## Calculated effective electron mass and minimum direct gap for crystals that contain gallium

Computed values of the effective electron mass and minimum direct gap are given for 11 crystals that contain gallium. We used LDA within GPAW. The geometries come from an earlier relaxation with PBE. Unlike the other columns, the mean atomic mass comes from the formula.

```
crystal,structure,electron mass (mₑ),mean atomic mass (u),minimum direct gap (eV)
CaYGaO4,I4mm,0.62,37.53,4.1
Ga4B3P7,Cm,0.33,37.72,0.6
NbGaO4,Cmmm,0.55,37.77,1.5
ScGa5N6,P3m1,0.20,39.80,2.0
ScGa5N6,Cm,0.20,39.80,2.1
GaI3O9,P6_3,0.77,45.72,3.0
AlGa5P6,P3m1,0.16,46.79,1.2
Ga6P5N,C222,0.09,48.93,0.7
AlGa2InP4,Pm,0.16,50.64,1.1
Ga5InP6,Cm,0.12,54.11,0.9
ZnGa2Te4,I-4,0.09,102.18,0.9
```

For the 3 crystals that contain oxygen, the effective electron mass averages 0.65 mₑ. For the others, it averages 0.17 mₑ. In most cases, the crystals with a larger effective electron mass have a lower mean atomic mass. An exception appears for GaI3O9 and Ga4B3P7. Their effective electron masses are 0.77 mₑ and 0.33 mₑ, so the effective electron mass of GaI3O9 is larger. Their mean atomic masses are 45.72 u and 37.72 u, so the mean atomic mass of GaI3O9 is higher.